## Results for crystals of four elements: band gap, volume per atom and effective electron mass

The table below lists the band gap, volume per atom and effective electron mass of 11 crystals of four elements, calculated with r2SCAN in VASP 6.6.1.

```
crystal,band gap (eV),volume per atom (Å³),electron mass (mₑ)
LaYAl2O6 (Imm2),4.668,10.54,0.767
BaCaHf2O6 (Fm-3m),4.224,13.97,0.502
HfSiGe2O8 (Cmmm),3.001,9.72,0.357
TiSnPb2O6 (I4mm),2.941,13.04,0.334
ZnAlAsSe (R3m),2.003,22.76,0.143
Ga2AgAuS4 (P222_1),1.192,21.47,0.178
Al3Ga2Sb4As (Imm2),0.855,27.87,0.098
BaAg2SnS4 (I222),0.829,25.38,0.315
MgCdHg2Te4 (Pmm2),0.640,35.00,0.063
NaLaAsI (P4/mmm),0.509,31.43,0.203
CuSiBiS (R3m),0.339,23.15,0.201
```

Among these crystals, LaYAl2O6 has the largest band gap, at 4.668 eV, and CuSiBiS the smallest, at 0.339 eV. A crystal with a larger volume per atom usually has a smaller band gap, with some exceptions. Al3Ga2Sb4As and CuSiBiS run against this tendency. Al3Ga2Sb4As has the larger volume per atom of the two (27.87 Å³ and 23.15 Å³), while its band gap is larger (0.855 eV and 0.339 eV).